### Calculated minimum direct gap and electron affinity of sheets that contain iodine

Each row gives the calculated minimum direct gap and electron affinity for one of 16 sheets that contain iodine. The calculations used LDA, run in GPAW 26.7.0. Relaxation of the structures was done separately, with PBE+D3(BJ), before the present calculations.

| crystal | form | minimum direct gap (eV) | electron affinity (eV) |
|---|---|---|---|
| TeI | 2 layers | 0.48 | 4.80 |
| NbI2O | 2 layers | 0.61 | 4.67 |
| NbIBrO | single layer | 0.70 | 4.72 |
| BiSbSe2I2 | 2 layers | 1.33 | 4.68 |
| LiInI2Br2 | single layer | 1.60 | 5.05 |
| Sb2SeSI2 | single layer | 1.64 | 4.39 |
| MgHgI4 | 2 layers | 1.67 | 4.45 |
| SnPb3I8 | 2 layers | 2.09 | 4.19 |
| MgZnI4 | 2 layers | 2.12 | 4.53 |
| PbI2 | 2 layers | 2.34 | 3.88 |
| BiSbI6 | single layer | 2.40 | 4.24 |
| CdI2 | turned 180°, I over a deeper I | 2.51 | 3.99 |
| CdPbI4 | single layer | 2.59 | 3.77 |
| YBiI6 | single layer | 2.98 | 3.72 |
| YIO | 2 layers | 3.57 | 3.12 |
| MgI2 | 3 layers | 3.71 | 3.02 |

A larger electron affinity generally goes with a smaller minimum direct gap. Compare LiInI2Br2 and NbI2O. The electron affinity is larger for LiInI2Br2 (5.05 eV) than for NbI2O (4.67 eV), while the minimum direct gap is larger for LiInI2Br2 (1.60 eV) than for NbI2O (0.61 eV). Likewise, the electron affinity of MgZnI4 is larger than that of Sb2SeSI2 (4.53 eV against 4.39 eV), but its minimum direct gap, at 2.12 eV, is larger than that of Sb2SeSI2 (1.64 eV). The largest minimum direct gap in the table belongs to MgI2 (3.71 eV), the smallest to TeI (0.48 eV).